## Elastic constant C12, Young's modulus and maximum zone-centre phonon frequency without LO shift of crystals that contain germanium: calculated values

Please find below the elastic constant C12, Young's modulus and maximum zone-centre phonon frequency without LO shift of 10 crystals that contain germanium, which I calculated with vdW-DF-cx in SIESTA.

| crystal | structure | C12 (GPa) | Young's modulus (GPa) | max. phonon at Γ, no LO shift (cm⁻¹) |
|---|---|---|---|---|
| GeSnPb2 | P-4m2 | 21 | 38.9 | 177.39 |
| BaMgGe | half-Heusler | 15 | 25.3 | 189.81 |
| GePbSeS | R3m | 27 | 86.2 | 202.73 |
| SrMgGe | half-Heusler | 13 | 46.5 | 209.10 |
| GeSn | zinc blende | 37 | 75.9 | 232.80 |
| HfNiGe | half-Heusler | 90 | 196.9 | 240.31 |
| Mg2Ge | antifluorite | 22 | 102.4 | 264.83 |
| SiGe | zinc blende | 48 | 132.0 | 407.64 |
| GePbO2 | P4mm | 84 | 56.6 | 428.25 |
| ZnGeN2 | R3m | 119 | 195.6 | 752.91 |

The maximum zone-centre phonon frequency without LO shift is highest for ZnGeN2 and lowest for GeSnPb2, at 752.91 cm⁻¹ and 177.39 cm⁻¹. There is a general tendency for the maximum zone-centre phonon frequency without LO shift to be higher where the elastic constant C12 is higher. An exception can be seen in GeSnPb2, whose elastic constant C12 (21 GPa) is higher than that of SrMgGe (13 GPa), while its maximum zone-centre phonon frequency without LO shift (177.39 cm⁻¹) is lower than that of SrMgGe (209.10 cm⁻¹).